For 11 crystals of space group F-43m, the table gives the density, lattice parameter a and Fermi velocity. The calculations used LDA as implemented in GPAW 26.7.0. The mean atomic mass follows directly from the formula and was not calculated.

```
crystal,density (g/cm³),a (Å),mean atomic mass (u),mean Fermi velocity (×10⁵ m/s)
Li2CuSn,5.66,6.130,49.03,10.29
Li2InPt,8.92,6.224,80.95,9.00
Li2GaPt,8.82,5.942,69.67,8.89
Li2AlPt,7.45,5.946,58.99,8.75
LiMgRhSn,6.77,6.284,63.22,7.89
ScAlCdCu,6.39,6.364,61.97,6.44
InCoCuAu,12.81,6.083,108.57,4.48
LuScGaAu,10.49,6.753,121.65,3.74
AlAgRhRu,10.11,6.061,84.71,2.94
TiInFeCo,8.94,5.907,69.37,2.27
ScHfGaAu,11.23,6.619,122.53,2.03
```

At 10.29 ×10⁵ m/s, the Fermi velocity of Li2CuSn is the highest in the set. The Fermi velocity of ScHfGaAu is the lowest, at 2.03 ×10⁵ m/s. The Fermi velocity tends to be lower in crystals whose density is higher. Li2InPt and ScAlCdCu go against this tendency. The density of Li2InPt is higher (8.92 g/cm³ against 6.39 g/cm³), yet its Fermi velocity is higher (9.00 ×10⁵ m/s against 6.44 ×10⁵ m/s). Li2GaPt and TiInFeCo have nearly the same density, 8.82 g/cm³ and 8.94 g/cm³. Their Fermi velocities differ clearly, 8.89 ×10⁵ m/s against 2.27 ×10⁵ m/s.